**Reading a table of minimum direct gaps for crystals of two elements**

We calculated the minimum direct gaps of 19 crystals of two elements with HSE06@PBE, running the calculations in GPAW. The table gathers the results. The structures used here were relaxed beforehand with r2SCAN+rVV10, another method. The mean atomic mass is listed for convenience. It is taken from the formula, not from the calculations.

| crystal | structure | mean atomic mass (u) | minimum direct gap (eV) |
|---|---|---|---|
| ZrI2 | Pmn2_1 | 115.0 | 0.705 |
| SnSe | Pnma | 98.8 | 1.284 |
| MoTe2 | P6_3/mmc | 117.0 | 1.407 |
| InCl | Cmcm | 75.1 | 1.554 |
| GeH | P-3m1 | 36.8 | 1.673 |
| WSe2 | P6_3/mmc | 113.9 | 1.955 |
| WS2 | P6_3/mmc | 82.7 | 2.264 |
| WO2 | P6_3/mmc | 71.9 | 2.321 |
| PbI2 | CdI2 type | 153.7 | 2.858 |
| SiH | P-3m1 | 14.5 | 2.872 |
| GaN | P-6m2 | 41.9 | 2.989 |
| AlN | P6_3/mmc | 20.5 | 3.897 |
| MgI2 | CdI2 type | 92.7 | 4.689 |
| HC | P-3m1 | 6.5 | 4.783 |
| GeF2 | P2_12_12_1 | 36.9 | 5.496 |
| BN | Fmm2 | 12.4 | 5.928 |
| NaCl | Cmcm | 29.2 | 6.008 |
| BN | R3m | 12.4 | 6.153 |
| BN | zinc blende | 12.4 | 10.616 |

A crystal with a larger minimum direct gap will, more often than not, have a lower mean atomic mass. The trend breaks for MgI2 and GeH: MgI2 has a larger minimum direct gap (4.689 eV, against 1.673 eV for GeH), but the mean atomic mass of MgI2 is higher, at 92.7 u against 36.8 u.

A second case worth looking at involves PbI2 and InCl. Here PbI2 has the larger minimum direct gap, with 2.858 eV against 1.554 eV for InCl. Its mean atomic mass, however, is higher, at 153.7 u compared with 75.1 u for InCl. Averaged over the 3 crystals that contain boron, the minimum direct gap is 7.566 eV, compared with 2.922 eV for the remaining crystals. Even with nearly equal minimum direct gap, at 2.858 eV for PbI2 and 2.872 eV for SiH, the two crystals differ clearly in mean atomic mass, which is 153.7 u and 14.5 u.